Crystals of space group P4/mmm: formation energy and net spin moment per atom

Below are calculated formation energy and net spin moment per atom for 17 crystals of space group P4/mmm. Method: PBE, program: VASP 6.6.1. The mean atomic mass column isn't a calculated result. It follows directly from the formula.

| crystal | mean atomic mass (u) | formation energy (eV/atom) | net moment per atom (μB) |
|---|---|---|---|
| BaCr2Bi2O | 112.55 | -0.55 | 0.99 |
| HfVSe4 | 90.89 | -0.65 | 0.33 |
| Mn6Hg2CN | 75.68 | 0.00 | 1.87 |
| Y4Ga16Co3 | 71.65 | -0.51 | 0.00 |
| CrGa2Fe | 61.82 | 0.00 | 0.00 |
| Fe2NiCu | 58.48 | 0.04 | 1.49 |
| Fe6CoNi | 56.59 | -0.01 | 2.23 |
| NbAl2Ni9 | 56.26 | -0.41 | 0.02 |
| Ti8NiCu3 | 52.69 | -0.16 | 0.00 |
| Sr3Ru2SnO9 | 48.51 | -1.90 | 0.27 |
| Sr2ZrRuO6 | 46.35 | -2.52 | 0.21 |
| La2AlNiO6 | 45.95 | -2.73 | 0.02 |
| K2ReCl2F4 | 45.70 | -1.65 | 0.39 |
| Ca2FeSbO6 | 35.38 | -1.98 | 0.38 |
| KScFe2O4 | 32.47 | -1.83 | 0.77 |
| CrMoO6 | 30.49 | -1.54 | 0.03 |
| Mg2TiMnO6 | 24.74 | -2.12 | 0.31 |

I don't see any clear relation between net spin moment per atom and formation energy in this table.